## A table of calculated effective electron mass, effective hole mass and band gap for crystals that contain lead

We calculated the effective electron mass, effective hole mass and band gap of 10 crystals that contain lead with GLLB-SC, using GPAW, and collected the results in the table below. Prior to these calculations, the structures were relaxed with r2SCAN. The calculations did not show that all of the crystals can be prepared. Some of them exist only on paper.

```
crystal	electron mass (mₑ)	hole mass (mₑ)	band gap (eV)
PbSe (rock salt)	0.165	0.2	1.01
CdPbSe2 (P-4m2)	0.331	0.7	1.61
Zn2Pb2SeS3 (P3m1)	0.790	0.8	1.78
CsPbI3 (cubic perovskite)	0.196	0.2	2.42
CsPbI2Br (P4/mmm)	0.202	0.2	2.49
CsPbIBr2 (P4/mmm)	0.206	0.2	2.58
KPbBr3 (cubic perovskite)	0.245	0.2	2.91
SnPbI2F2 (P4mm)	0.423	1.2	3.18
PbBrCl (Cmmm)	0.379	1.1	4.45
PbCl2 (rutile)	0.697	1.3	5.16
```

Of the crystals listed, Zn2Pb2SeS3 had the largest effective electron mass (0.790 mₑ) and PbSe the smallest (0.165 mₑ). The effective electron mass tended to rise with the effective hole mass.

One deviation concerned SnPbI2F2 and Zn2Pb2SeS3. Although SnPbI2F2 had the larger effective hole mass, with 1.2 mₑ against 0.8 mₑ, its effective electron mass (0.423 mₑ) was smaller than that of Zn2Pb2SeS3 (0.790 mₑ). A mean effective electron mass of 0.201 mₑ was found for the 3 crystals that contain caesium, and one of 0.433 mₑ for the rest.